Comparison of maximum zone-centre phonon frequency without LO shift and band gap across crystals of space group R32

All 8 crystals of space group R32 in the table were calculated in SIESTA 5.4.2 with PBE, and the maximum zone-centre phonon frequency without LO shift and band gap given are the resulting values.

```
crystal  max. phonon at Γ, no LO shift (cm⁻¹)  band gap (eV)
Li5As                                   427.3            0.0
YAlO3                                   680.1            4.0
Li5Sb                                   372.0            0.0
MgHfO3                                  675.0            4.6
YInO3                                   555.2            2.4
W3P2C                                   479.4            0.0
MgSnO3                                  601.1            1.8
Ni3S2                                   353.9            0.0
```

- The mean band gap is 3.2 eV for the 4 crystals that contain oxygen and 0.0 eV for all the others.
- A larger band gap tends to go with a higher maximum zone-centre phonon frequency without LO shift, although not in every case.
- Comparing MgHfO3 and YAlO3 shows an exception. The band gap is larger for MgHfO3 (4.6 eV) than for YAlO3 (4.0 eV). The maximum zone-centre phonon frequency without LO shift, however, is lower for MgHfO3 (675.0 cm⁻¹) than for YAlO3 (680.1 cm⁻¹).

PBE tends to give band gaps that are smaller than those measured.